We calculate the electron affinity, ionisation energy and minimum direct gap of 8 films with (110) faces with PBE0@PBE in GPAW 26.7.0, and the following table reports the results. We take the crystal structures from relaxations carried out beforehand with r2SCAN.

```
crystal       crystal structure             film  electron affinity (eV)  ionisation energy (eV)  minimum direct gap (eV)
KCl(110)              CsCl type           13.2 Å                    0.69                   6.960                    6.270
SnC(110)            zinc blende  7.1 Å, H-capped                    1.79                   5.374                    3.637
Li3ICl2(110)             I4/mmm           13.7 Å                    0.94                   7.297                    6.575
GeO2(110)                 I-42d            5.4 Å                    4.73                   9.784                    5.085
Cs3AlF6(110)              Fm-3m            9.8 Å                    1.18                   8.762                    7.589
LaSO(110)                  Cmce           10.9 Å                    0.97                   4.602                    3.713
ZnS(110)            zinc blende            7.6 Å                    2.91                   7.280                    4.373
SiO2(110)                 I-42d           10.6 Å                    3.44                   9.904                    6.497
```

For the minimum direct gap, Cs3AlF6(110) marks the upper end of the table at 7.589 eV, and SnC(110) marks the lower end at 3.637 eV. A larger minimum direct gap tends to go with a higher ionisation energy in this table. One exception concerns Li3ICl2(110) and GeO2(110): Li3ICl2(110) has the larger minimum direct gap, 6.575 eV compared with 5.085 eV, but its ionisation energy, 7.297 eV, is lower than the 9.784 eV of GeO2(110). A near match in minimum direct gap between Li3ICl2(110) (6.575 eV) and SiO2(110) (6.497 eV) does not carry over to the ionisation energy, which is 7.297 eV for the one and 9.904 eV for the other.